### Calculated Young's modulus, Debye temperature and density of states near the Fermi level of crystals that contain iodine

Using PBEsol as implemented in the unnamed plane-wave code, the Young's modulus, Debye temperature and density of states near the Fermi level of 6 crystals that contain iodine were calculated. The results are shown below.

```
crystal            Young's modulus (GPa)  elastic Debye temperature (K)  DOS within 0.2 eV of the Fermi level (states/eV per atom)
Ta2I (C2/m)                       149.36                         254.60                                                        0.9
MgZr2IN3 (P4/mmm)                 146.49                         417.80                                                        0.2
Th2BiIO2 (P4mm)                   117.83                         252.75                                                        0.1
LaI (NiAs type)                    87.10                         235.16                                                        0.6
AlI (NiAs type)                    19.02                         144.41                                                        0.2
Cs2WI6 (Fm-3m)                     16.89                         105.19                                                        1.1
```

The Debye temperature is highest for MgZr2IN3 and lowest for Cs2WI6, with values of 417.80 K and 105.19 K. In general, the Young's modulus tends to be higher where the Debye temperature is higher, though not in every case. For MgZr2IN3 (Debye temperature 417.80 K, Young's modulus 146.49 GPa) and Ta2I (Debye temperature 254.60 K, Young's modulus 149.36 GPa), the tendency fails: the higher Debye temperature belongs to MgZr2IN3, yet its Young's modulus is lower.